### Data memo: density and mean nearest-neighbour distance of crystals that contain tin

Scope: 11 crystals that contain tin. Quantities: density and mean nearest-neighbour distance. Method: PBE+D3(BJ), run in VASP. Unlike the other columns, the mean atomic mass is fixed by the formula alone.

\begin{tabular}{lrrr}
\hline
crystal & mean atomic mass (u) & density (g/cm³) & mean nearest-neighbour distance (Å) \\
\hline
Sn3Se2S4 (P-1) & 71.4 & 5.0 & 2.6079 \\
SnSe2 (P6\_3mc) & 92.2 & 6.0 & 2.7320 \\
MgSnN2 (P-6m2) & 42.8 & 5.5 & 2.1375 \\
InSn (C2/m) & 116.8 & 7.3 & 3.3022 \\
TiSn2Se4S2 (P3m1) & 73.9 & 5.3 & 2.6192 \\
TiSn3SeS7 (P3m1) & 58.9 & 4.4 & 2.5495 \\
GeSn (Pmma) & 95.7 & 5.4 & 2.6115 \\
PtSnTe2S2 (P3m1) & 105.5 & 7.6 & 2.6614 \\
HfTaSn2S8 (P2/m) & 71.1 & 5.4 & 2.5108 \\
TaWSn2S8 (Pmm2) & 71.6 & 5.7 & 2.4708 \\
NaSn2 (I4/mmm) & 86.8 & 5.4 & 3.1707 \\
\hline
\end{tabular}

The extremes of mean nearest-neighbour distance are 3.3022 Å for InSn and 2.1375 Å for MgSnN2. Most crystals with a higher mean atomic mass also show a larger mean nearest-neighbour distance. Compare GeSn and NaSn2. The mean atomic mass is 95.7 u for GeSn and 86.8 u for NaSn2, and the mean nearest-neighbour distance is 2.6115 Å for GeSn and 3.1707 Å for NaSn2. The crystal with the higher mean atomic mass thus has the smaller mean nearest-neighbour distance, against the tendency.